# Crystals of space group I4/mmm: c-axis product of resistivity and mean free path, volume per atom, Drude plasma energy and density of states near the Fermi level

Calculations with PBEsol in VASP gave the c-axis product of resistivity and mean free path, volume per atom, Drude plasma energy and density of states near the Fermi level of the 8 crystals of space group I4/mmm listed here.

```
crystal  c-axis product of resistivity and mean free path (×10⁻¹⁶ Ω m²)  volume per atom (Å³)  Drude plasma energy (eV)  DOS within 0.2 eV of the Fermi level (states/eV per atom)
Pd3Pt                                                               4.6                14.616                      6.74                                                        2.0
Nb3CN2                                                              7.2                10.677                      8.75                                                        0.4
Ag3Au                                                               9.0                16.682                      8.41                                                        0.3
YNi2Ge2                                                             9.2                15.620                      4.83                                                        0.7
AgPt2                                                               9.3                15.480                      6.02                                                        1.2
Zr3CN2                                                             14.5                12.130                      6.51                                                        0.3
TiGe2                                                              23.0                16.722                      5.18                                                        0.6
Li2YB2C                                                            33.7                12.532                      4.02                                                        0.3
```

Of all entries, the c-axis product of resistivity and mean free path of Li2YB2C was largest (33.7 ×10⁻¹⁶ Ω m²), and that of Pd3Pt was smallest (4.6 ×10⁻¹⁶ Ω m²). C-axis product of resistivity and mean free path and Drude plasma energy tended to move in opposite directions: where the c-axis product of resistivity and mean free path was larger, the Drude plasma energy was mostly lower. Against this tendency, the Drude plasma energy of Zr3CN2 (6.51 eV) was higher than that of YNi2Ge2 (4.83 eV), even though its c-axis product of resistivity and mean free path was larger (14.5 ×10⁻¹⁶ Ω m² against 9.2 ×10⁻¹⁶ Ω m²).